This table collects 7 crystals that contain silicon together with their heat capacity at 300 K and formation energy. The values come from calculations with PBEsol, run in VASP 6.6.1.

```
crystal,structure,isobaric heat capacity at 300 K (J/(K·mol of atoms)),formation energy (eV/atom)
Ba2AlGaSi2H2,Cm,18.84,-0.4903
SiP2,Pa-3,20.91,-0.2125
TiSi2,Fddd,21.85,-0.6695
HfSi2,Cmcm,22.34,-0.6650
ReSi,P2_13,22.54,-0.3524
TaNiSi,half-Heusler,23.32,-0.3772
SrCaCu4Si4,Cmmm,23.43,-0.4211
```

The heat capacity at 300 K does not follow the formation energy in any clear way for these crystals. The highest heat capacity at 300 K belongs to SrCaCu4Si4 (23.43 J/(K·mol of atoms)), and the lowest to Ba2AlGaSi2H2 (18.84 J/(K·mol of atoms)).